For 13 crystals of the CsCl type the table gives density, Fermi velocity and lattice parameter a. The numbers were calculated with r2SCAN, run in VASP. Mean atomic mass is read off the composition, so it is not a result of the runs.

| crystal | mean atomic mass (u) | density (g/cm³) | mean Fermi velocity (×10⁵ m/s) | a (Å) |
|---|---|---|---|---|
| CuSi | 45.82 | 5.8 | 12.23 | 2.98 |
| TiNi | 53.28 | 6.6 | 3.61 | 2.99 |
| ScGa | 57.34 | 5.1 | 4.46 | 3.34 |
| FeRh | 79.38 | 9.8 | 3.24 | 2.99 |
| LaMg | 81.61 | 4.3 | 3.47 | 3.98 |
| CsK | 86.00 | 1.5 | 4.81 | 5.81 |
| GaSb | 95.74 | 6.9 | 12.70 | 3.59 |
| NaPb | 115.09 | 7.0 | 13.26 | 3.79 |
| PbS | 119.63 | 8.3 | 3.88 | 3.64 |
| LuCd | 143.69 | 9.8 | 5.82 | 3.65 |
| YTl | 146.64 | 9.0 | 4.32 | 3.78 |
| CdAu | 154.69 | 13.5 | 15.82 | 3.36 |
| PdBi | 157.70 | 12.3 | 10.70 | 3.49 |

- On the whole, the crystals with a higher mean atomic mass are also the ones with a higher density.
- Compare CsK and TiNi. The mean atomic mass of CsK is higher (86.00 u against 53.28 u), but its density is lower (1.5 g/cm³ against 6.6 g/cm³).
- The volume per atom decides it here. For CsK it is 98.053 Å³, for TiNi only 13.348 Å³. Since density is the mean atomic mass divided by that volume, CsK ends up less dense even though its atoms are heavier.